The table below lists the Poisson's ratio, elastic constant C11, mean nearest-neighbour distance and elastic constant C13 of 12 crystals of space group P4/mmm. All values were calculated with SevenNet-0 in SevenNet 0.13.0.

```
crystal    Poisson's ratio  C11 (GPa)  mean nearest-neighbour distance (Å)  C13 (GPa)
ZrVN2                0.392      398.7                                 2.18     177.22
NbCo2Pt              0.378      310.7                                 2.66     141.99
CaCuS2               0.368      139.2                                 2.48      14.81
EuNb2O6              0.368      346.9                                 2.07     107.98
CdCo2Si              0.361      312.6                                 2.45     123.79
Co6PdPt              0.360      200.0                                 2.58     135.55
Mn2ZnNi              0.325      200.6                                 2.55      78.33
HfTiCO               0.324      354.8                                 2.21     123.94
Sr2RuPbO6            0.319      191.5                                 2.20      66.11
Ba2LiGaO4            0.308      127.1                                 2.13      49.30
LiGe2BiO6            0.271      274.5                                 2.04     124.32
SrSn2PbO6            0.269      270.3                                 2.23      81.43
```

Looking down the table, one sees that the elastic constant C11 mostly follows the elastic constant C13: crystals with a higher elastic constant C13 usually have a higher elastic constant C11. The trend does not hold for Co6PdPt and EuNb2O6. Although Co6PdPt has the higher elastic constant C13 of the two (135.55 GPa against 107.98 GPa), its elastic constant C11 is lower than that of EuNb2O6 (200.0 GPa against 346.9 GPa). Among the crystals in the table, ZrVN2 has the highest elastic constant C11 (398.7 GPa) and Ba2LiGaO4 has the lowest elastic constant C11 (127.1 GPa).